# Survey of density and formation energy across crystals of three elements

This table reports calculated density and formation energy for 10 crystals of three elements. All values come from PBE calculations performed in VASP.

| crystal | density (g/cm³) | formation energy (eV/atom) |
|---|---|---|
| LaTeBr (Pnma) | 6.232 | −1.8182 |
| Ag3PO4 (P-43n) | 6.123 | −1.0728 |
| Sc2AlAs3 (P-6m2) | 4.615 | −0.8557 |
| RhIr3O8 (P2/m) | 10.262 | −0.8187 |
| MnHgSe2 (R3m) | 6.113 | −0.2913 |
| AgAu3Sn4 (P2/m) | 10.212 | −0.1408 |
| ZnGa2Ir2 (I4/mmm) | 12.244 | −0.1091 |
| Si2Ge3Sn5 (Cm) | 4.955 | 0.0776 |
| Ta6GaPb (Pm-3) | 15.288 | 0.1351 |
| SiSn3C (R3m) | 5.486 | 0.5451 |

No consistent tendency in the formation energy can be read from the density for this set of crystals. With a formation energy of 0.5451 eV/atom, SiSn3C stands at the top of the set. LaTeBr stands at the bottom, with −1.8182 eV/atom.